The maximum shift of a host atom, defect formation energy and outward shift of the neighbours of point defects in crystals that contain gold

The table lists 13 point defects in crystals that contain gold with their maximum shift of a host atom, defect formation energy and outward shift of the neighbours. All values were calculated with PET-OMAD-S in UPET 0.3.1.

| crystal | crystal structure | defect | max. shift of a host atom (Å) | defect formation energy (eV) | mean outward shift of neighbours (Å) |
|---|---|---|---|---|---|
| AuSn | NiAs type | Sn vacancy, cell of 31 atoms | 0.114 | 0.97 | 0.059 |
| Au5Sb | R32 | Sb-on-Au antisite (next to 9 Au and 3 Sb), cell of 24 atoms | 0.188 | 0.64 | 0.052 |
| Li4GaAu2As | R3m | Au-on-Li antisite (next to 3 As, 4 Au, 3 Ga and 4 Li), cell of 32 atoms | 0.255 | 0.76 | 0.018 |
| Au3Pt | Cu3Au type | Au-on-Pt antisite, cell of 32 atoms | 0.012 | -0.20 | 0.012 |
| Al5AuW2 | P4/mmm | Al-on-W antisite (next to 8 Al and 4 Au), cell of 32 atoms | 0.116 | -0.42 | 0.011 |
| Ag3Au | I4/mmm | Ag vacancy (site 1 of 2), cell of 31 atoms | 0.051 | 0.94 | -0.038 |
| AgAu7 | Fm-3m | Ag vacancy, cell of 31 atoms | 0.042 | 0.65 | -0.042 |
| Mg5Au | R32 | Mg vacancy (next to 2 Au and 10 Mg), cell of 23 atoms | 0.227 | 0.69 | -0.046 |
| AuPd3 | Cu3Au type | Au vacancy, cell of 31 atoms | 0.052 | 1.77 | -0.052 |
| RbIn6Au4 | P-6m2 | In vacancy (11-fold site), cell of 32 atoms | 0.184 | 1.09 | -0.054 |
| ScAuGe | P6_3mc | Ge-on-Au antisite, cell of 36 atoms | 0.294 | 1.63 | -0.054 |
| Au2Bi | cubic Laves | Au vacancy, cell of 23 atoms | 0.115 | 0.61 | -0.104 |
| Al2InAuP4 | Pmm2 | P-on-Au antisite, cell of 32 atoms | 0.197 | -0.91 | -0.152 |

The defect formation energy does not follow the maximum shift of a host atom in any clear way here. The Sn vacancy in AuSn and the Al-on-W antisite in Al5AuW2 have nearly the same maximum shift of a host atom, 0.114 Å and 0.116 Å. Their defect formation energies differ clearly, with 0.97 eV against -0.42 eV. At the top of the range in defect formation energy is the Au vacancy in AuPd3, with 1.77 eV. At the bottom is the P-on-Au antisite in Al2InAuP4, with -0.91 eV.